For 6 point defects in crystals that contain manganese, the maximum atomic spin moment and distance to the site's neighbours were calculated with r2SCAN in VASP, and the results are collected in the table.

```
crystal   crystal structure                      defect  max. spin moment of an atom (μB)  mean distance to neighbours (Å)
MnF2               P4_2/mnm  Ni-doped, cell of 24 atoms                              4.60                           2.0252
Rb2MnF4              I4/mmm  Ni-doped, cell of 28 atoms                              4.57                           2.0332
MnS                    R-3m  Sb-doped, cell of 28 atoms                              4.36                           2.7595
MnPt3            Cu3Au type                      25% Co                              4.04                           2.7483
MgMn              CsCl type  Cu-doped, cell of 32 atoms                              4.12                           2.7513
MnSbS2Br               C2/m                      25% Cr                              4.50                           2.6195
```

Among these crystals, the maximum atomic spin moment is largest for Ni-doped MnF2 and smallest for MnPt3 with 25% Co, at 4.60 μB and 4.04 μB respectively. On the whole, the crystals whose maximum atomic spin moment is larger are those whose distance to the site's neighbours is smaller. Sb-doped MnS and MnPt3 with 25% Co go against this tendency. The maximum atomic spin moment of Sb-doped MnS is larger (4.36 μB against 4.04 μB), while its distance to the site's neighbours is larger: 2.7595 Å against 2.7483 Å.